Bulk modulus and band gap calculated for crystals of three elements

Using the unnamed code, we computed the bulk modulus and band gap of 7 crystals of three elements at the PBE+D3(BJ) level. The results are listed in the table. Unlike the other columns, the mean atomic mass does not result from the calculations and is obtained from the formula alone. With PBE+D3(BJ), calculated band gaps usually fall below the measured ones.

```
crystal         structure  bulk modulus (GPa)  mean atomic mass (u)  band gap (eV)
MgO2H2              P-3m1                  50                 11.66           4.51
MgAl2O4            spinel                 189                 20.32           5.32
ZnAl2O4            spinel                 197                 26.19           4.01
CdAl2O4            spinel                 181                 32.91           2.80
BaZrO3   cubic perovskite                 155                 55.31           3.22
LiInTe2      chalcopyrite                  28                 94.24           1.53
CsSnI3   cubic perovskite                  18                126.46           0.26
```

In general, the band gap increases with the bulk modulus, so that a higher bulk modulus mostly goes along with a larger band gap. For CdAl2O4 and MgO2H2 the trend is reversed: CdAl2O4 has the higher bulk modulus of the two (181 GPa against 50 GPa), while its band gap is smaller (2.80 eV against 4.51 eV). With a bulk modulus of 197 GPa, ZnAl2O4 stands at the upper end of the range, while CsSnI3, at 18 GPa, marks the lower end. The 3 crystals that contain aluminium have a mean bulk modulus of 189 GPa, compared with 63 GPa for the remaining crystals.